## Table of maximum shift of a host atom and outward shift of the neighbours for point defects in crystals that contain antimony

For 11 point defects in crystals that contain antimony, the maximum shift of a host atom and outward shift of the neighbours below were calculated with PET-OMat-S+D3(BJ) using UPET 0.3.1.

```
crystal      crystal structure                                                                                defect  max. shift of a host atom (Å)  mean outward shift of neighbours (Å)
Bi2Sb2Te3S3                 Cm                                            Sb vacancy (3-fold site), cell of 29 atoms                          0.839                                 0.837
Sb3AsTe3Se3                 Cm                           Te-on-Se antisite (next to 3 As and 3 Sb), cell of 30 atoms                          0.266                                 0.110
BiSb3Te4Se2                 Cm                           Bi-on-Se antisite (next to 1 Bi and 5 Sb), cell of 30 atoms                          0.205                                 0.076
In5SbAsP3                  R3m                                      As-on-P antisite (site 2 of 3), cell of 30 atoms                          0.065                                 0.064
InBi2SbTe6                   –                           Te vacancy (next to 2 Bi and 1 In), sheet, cell of 19 atoms                          0.352                                 0.043
Bi2Sb2Te5Se                 Pm                           Te-on-Sb antisite (next to 1 Se and 5 Te), cell of 30 atoms                          0.106                                -0.001
NbFeSb            half-Heusler                                                          Fe vacancy, cell of 23 atoms                          0.095                                -0.057
Li3Sb                 P6_3/mmc  Li vacancy (9-fold site), +2.4% biaxial strain in the (0001) plane, cell of 23 atoms                          0.144                                -0.089
BiSb3Te3Se3                R3m                                            Sb vacancy (site 2 of 3), cell of 29 atoms                          0.255                                -0.093
Bi2SbTe3                  P3m1                                            Te vacancy (site 4 of 6), cell of 35 atoms                          0.213                                -0.206
Sb4AsTe4Br                   –                                     Te vacancy (site 2 of 4), sheet, cell of 19 atoms                          1.143                                -0.249
```

Knowing the maximum shift of a host atom says little here about the outward shift of the neighbours. The largest maximum shift of a host atom belongs to the Te vacancy in Sb4AsTe4Br (1.143 Å), the smallest maximum shift of a host atom to the As-on-P antisite in In5SbAsP3 (0.065 Å). Averaged over the 8 crystals that contain tellurium, the maximum shift of a host atom is 0.422 Å. Over the others it is 0.101 Å.